Calculations with rev-vdW-DF2, run in VASP, provide the minimum direct gap and mean nearest-neighbour distance of the 14 crystals of space group P3m1 in the table below. The mean atomic mass in the table follows from the formula rather than from the calculations.

<table>
<tr><th>crystal</th><th>minimum direct gap (eV)</th><th>mean atomic mass (u)</th><th>mean nearest-neighbour distance (Å)</th></tr>
<tr><td>AlBCO</td><td>1.77</td><td>16</td><td>1.71</td></tr>
<tr><td>ScAlBN3</td><td>1.37</td><td>21</td><td>1.81</td></tr>
<tr><td>YGa2BN4</td><td>1.65</td><td>37</td><td>1.84</td></tr>
<tr><td>W2SeS3</td><td>1.40</td><td>90</td><td>2.45</td></tr>
<tr><td>W2TeSeS2</td><td>1.32</td><td>106</td><td>2.50</td></tr>
<tr><td>Pt2Sn2SeS7</td><td>1.24</td><td>78</td><td>2.51</td></tr>
<tr><td>PtSnSe2S2</td><td>1.11</td><td>89</td><td>2.55</td></tr>
<tr><td>ZrHfS4</td><td>1.53</td><td>66</td><td>2.55</td></tr>
<tr><td>ZrSn2SeS5</td><td>1.07</td><td>63</td><td>2.60</td></tr>
<tr><td>GaGe2SbS5</td><td>0.54</td><td>55</td><td>2.61</td></tr>
<tr><td>Ge2SbAsS5</td><td>0.50</td><td>56</td><td>2.64</td></tr>
<tr><td>W4Te5Se3</td><td>0.89</td><td>134</td><td>2.65</td></tr>
<tr><td>Ag2PbAsI</td><td>0.60</td><td>125</td><td>2.75</td></tr>
<tr><td>Y2GeSb2Te7</td><td>0.59</td><td>116</td><td>3.01</td></tr>
</table>

Of all entries, Y2GeSb2Te7 has the largest mean nearest-neighbour distance, at 3.01 Å, and AlBCO the smallest mean nearest-neighbour distance, at 1.71 Å. As a rule, the mean nearest-neighbour distance is smaller where the minimum direct gap is larger. The tendency does not hold for ZrHfS4 and W2TeSeS2. Although ZrHfS4 has a larger minimum direct gap (1.53 eV against 1.32 eV), its mean nearest-neighbour distance is larger than that of W2TeSeS2 (2.55 Å against 2.50 Å). Some of these crystals exist only on paper, and calculations like these cannot show whether all of them can be made.